### Crystals of four elements: Young's modulus and formation energy

For 13 crystals of four elements I give here the Young's modulus and formation energy. The values come from my own calculations with SevenNet-l3i5, run in SevenNet 0.13.0.

| crystal | Young's modulus (GPa) | formation energy (eV/atom) |
|---|---|---|
| HfGe2SnO8 (P-1) | 260.3 | −2.05 |
| ScZnAlO4 (Imma) | 203.3 | −2.72 |
| MgInHC (P4/mmm) | 83.3 | 0.53 |
| CaHfO2F2 (R3m) | 151.4 | −3.60 |
| MgAlInO4 (R3m) | 162.3 | −2.40 |
| Y3GaCu4O8 (C2/m) | 91.2 | −2.06 |
| TaSi3Ge2C2 (Pm) | 104.5 | 0.12 |
| Al2CuAgO4 (P-6m2) | 150.1 | −2.02 |
| ZrTaNb2N4 (Pmm2) | 374.4 | −1.25 |
| BaSrCuO3 (Pmmn) | 115.4 | −2.01 |
| YScIn2N4 (P1) | 216.9 | −0.77 |
| Sc2SiSnO7 (Cm) | 127.0 | −2.76 |
| La2ScAlO6 (R3) | 124.8 | −3.19 |

Knowing the Young's modulus of a crystal in this table tells little about its formation energy. The highest Young's modulus in the table belongs to ZrTaNb2N4 (374.4 GPa), the lowest to MgInHC (83.3 GPa).